For 10 sheets that contain zinc, the ionisation energy, electron affinity and minimum direct gap were calculated with HSE06 in VASP 6.6.1 and are given below. Geometries were taken from a prior relaxation with PBE.

| crystal | ionisation energy (eV) | electron affinity (eV) | minimum direct gap (eV) |
|---|---|---|---|
| ZnCdF4 | 10.5 | 4.339 | 6.204 |
| ZnCdBr4 | 8.0 | 3.466 | 4.543 |
| ZnS | 6.8 | 2.930 | 3.833 |
| ZnHgCl4 | 8.4 | 4.601 | 3.798 |
| ZnHgBr4 | 7.6 | 4.406 | 3.187 |
| ZnSn2O3 | 5.5 | 2.541 | 3.108 |
| ZnHgI4 | 7.0 | 4.018 | 2.952 |
| ZnSe | 5.5 | 4.609 | 2.164 |
| Zn3GeTeSe2S | 5.5 | 3.425 | 2.084 |
| ZnBi2Te4 | 5.4 | 4.319 | 1.597 |

A larger minimum direct gap mostly goes with a higher ionisation energy. The trend does not hold for ZnS compared with ZnHgBr4. With a minimum direct gap of 3.833 eV against 3.187 eV, ZnS still has the lower ionisation energy, 6.8 eV against 7.6 eV. In the table, ZnBi2Te4 has the smallest minimum direct gap, 1.597 eV, and ZnCdF4 the largest, 6.204 eV.